For 7 crystals of space group F-43m, the table gives the minimum optical phonon frequency, elastic constant C11 and lattice parameter a as calculated with SevenNet-0+D3(BJ) in SevenNet 0.13.0.

```
crystal,min. optical phonon at Γ (cm⁻¹),C11 (GPa),a (Å)
MgZnIn4O8,69,188,8.9979
MgZnRh4O8,87,154,8.5952
MgZnGa4O8,117,221,8.4031
MgZnCo4O8,147,325,8.1138
HfSi5N8,180,405,8.0042
MgZnAl4O8,192,263,8.1160
ZrSi5N8,204,385,8.0328
```

The table shows a tendency for lattice parameter a to fall where elastic constant C11 rises. One departure is seen for MgZnIn4O8, whose elastic constant C11 of 188 GPa is higher than the 154 GPa of MgZnRh4O8, while its lattice parameter a of 8.9979 Å is larger than the 8.5952 Å of MgZnRh4O8. HfSi5N8 shows the highest elastic constant C11 in the table, at 405 GPa, while MgZnRh4O8 has the lowest, at 154 GPa.